## The ionisation energy, electron affinity and band gap of single layers

For 12 single layers, the ionisation energy, electron affinity and band gap come from calculations with PBE in GPAW 26.7.0. The table collects them. Before these calculations, the structures had been relaxed with r2SCAN.

```json
[
  {"crystal": "GaInTe2", "ionisation energy (eV)": 5.070, "electron affinity (eV)": 3.55, "band gap (eV)": 1.5},
  {"crystal": "CaMg4ZnCl12", "ionisation energy (eV)": 8.209, "electron affinity (eV)": 3.17, "band gap (eV)": 5.0},
  {"crystal": "Cr2AsPS8", "ionisation energy (eV)": 5.806, "electron affinity (eV)": 5.40, "band gap (eV)": 0.4},
  {"crystal": "Mg2ZnCl6", "ionisation energy (eV)": 8.060, "electron affinity (eV)": 3.01, "band gap (eV)": 5.1},
  {"crystal": "CrPS4", "ionisation energy (eV)": 5.745, "electron affinity (eV)": 4.86, "band gap (eV)": 0.9},
  {"crystal": "HfSn3S8", "ionisation energy (eV)": 6.566, "electron affinity (eV)": 5.78, "band gap (eV)": 0.8},
  {"crystal": "VReTe4", "ionisation energy (eV)": 4.799, "electron affinity (eV)": 4.18, "band gap (eV)": 0.6},
  {"crystal": "GaTe", "ionisation energy (eV)": 4.977, "electron affinity (eV)": 3.46, "band gap (eV)": 1.5},
  {"crystal": "VReSe4", "ionisation energy (eV)": 5.173, "electron affinity (eV)": 4.19, "band gap (eV)": 1.0},
  {"crystal": "CrAsS4", "ionisation energy (eV)": 5.856, "electron affinity (eV)": 5.53, "band gap (eV)": 0.3},
  {"crystal": "InTe", "ionisation energy (eV)": 5.133, "electron affinity (eV)": 3.67, "band gap (eV)": 1.5},
  {"crystal": "VReS4", "ionisation energy (eV)": 5.631, "electron affinity (eV)": 4.54, "band gap (eV)": 1.1}
]
```

The band gap is largest for Mg2ZnCl6 (5.1 eV) and smallest for CrAsS4 (0.3 eV). Crystals with a larger electron affinity mostly have a smaller band gap.

Compare CrPS4 with VReTe4. The electron affinity is 4.86 eV for CrPS4 and 4.18 eV for VReTe4. The band gap is 0.9 eV for CrPS4 and 0.6 eV for VReTe4, so it is larger for the crystal with the larger electron affinity. Of the crystals in the table, 5 contain sulfur. They average 0.7 eV in band gap. The remaining crystals average 2.3 eV.